## Mean nearest-neighbour distance and density for a set of crystals of space group Pmm2

Listed: mean nearest-neighbour distance and density of 21 crystals of space group Pmm2, computed with MACE-MPA-0 in MACE. The mean atomic mass column is fixed by composition and is not a result of the calculations.

| crystal | mean nearest-neighbour distance (Å) | density (g/cm³) | mean atomic mass (u) |
|---|---|---|---|
| RhIr5 | 2.721 | 20.491 | 177.34 |
| MnCoPt6 | 2.725 | 17.763 | 160.54 |
| HgPbSeS | 2.738 | 7.703 | 129.71 |
| FeNiPdPt | 2.648 | 12.545 | 104.01 |
| Hf3TiSe8 | 2.578 | 5.529 | 101.26 |
| Cu2AgSn | 2.759 | 9.077 | 88.42 |
| Zn3Pd3As2 | 2.635 | 8.767 | 83.16 |
| TaNbCN | 2.246 | 10.964 | 74.97 |
| Ni2CuSn | 2.611 | 9.333 | 74.91 |
| Ga4SbAs2P | 2.456 | 4.974 | 72.68 |
| Al2InBSb2AsP | 2.353 | 4.540 | 66.13 |
| Zr2TiWSi4 | 2.596 | 6.629 | 65.81 |
| Co6NiPd | 2.471 | 9.327 | 64.84 |
| TaNb3N4 | 2.208 | 9.856 | 64.46 |
| TiTaN2 | 2.184 | 10.315 | 64.21 |
| Al3InSbAs2P | 2.464 | 4.062 | 62.29 |
| Ga3InSbN3 | 2.131 | 6.327 | 60.97 |
| FeCo7 | 2.480 | 8.804 | 58.55 |
| FeCo | 2.456 | 8.217 | 57.39 |
| MgCd2SnO4 | 2.096 | 5.396 | 53.98 |
| NbCrSiC | 2.223 | 6.302 | 46.25 |

A tendency is seen: as the mean nearest-neighbour distance rises, the mean atomic mass mostly rises with it. Against this trend, the mean atomic mass of FeCo7 (58.55 u) is lower than that of TaNbCN (74.97 u), even though the mean nearest-neighbour distance of FeCo7 (2.480 Å) is larger than that of TaNbCN (2.246 Å). Calculations of this kind do not show whether all of these crystals can be made. Some exist only on paper.